# Computed values of density of states near the Fermi level, surface energy, work function and maximum atomic spin moment for films that contain antimony

Calculations with PBEsol in Quantum ESPRESSO were carried out for 9 films that contain antimony, and the resulting density of states near the Fermi level, surface energy, work function and maximum atomic spin moment are tabulated below.

| crystal | crystal structure | film | DOS within 0.2 eV of the Fermi level (states/eV per atom) | surface energy (J/m²) | work function (eV) | max. spin moment of an atom (μB) |
|---|---|---|---|---|---|---|
| VGaSb(0001) | P3_112 | 4.6 Å | 0.57 | 0.91 | 4.263 | 0.0 |
| FeSb(10-10) | NiAs type | 10.3 Å | 1.24 | 1.37 | 4.640 | 1.8 |
| NaFe2Sb2(100) | I4/mmm | 6.9 Å | 0.72 | 0.95 | 3.831 | 2.5 |
| TiCrSb2(11-20) | P-3m1 | 4.0 Å | 1.16 | 1.16 | 4.917 | 2.8 |
| CrSb(10-10) | NiAs type | 13.7 Å | 0.51 | 1.15 | 4.845 | 2.9 |
| MnCoSb4(110) | P2/m | 11.4 Å | 0.58 | 0.89 | 4.540 | 3.0 |
| CrPtSb2(10-10) | P-3m1 | 10.7 Å | 0.49 | 0.83 | 4.692 | 3.2 |
| MnNiSb(110) | half-Heusler | 6.2 Å | 0.40 | 1.44 | 4.537 | 3.6 |
| MnSiSb2(11-20) | P3m1 | 6.0 Å | 0.42 | 0.40 | 4.809 | 3.8 |

As a rule, though not without exceptions, the maximum atomic spin moment is smaller for those crystals whose density of states near the Fermi level is higher. If TiCrSb2(11-20) is compared with VGaSb(0001), the tendency is seen to be reversed. The density of states near the Fermi level of TiCrSb2(11-20) (1.16 states/eV per atom) is higher than that of VGaSb(0001) (0.57 states/eV per atom), whereas its maximum atomic spin moment (2.8 μB) is larger than that of VGaSb(0001) (0.0 μB).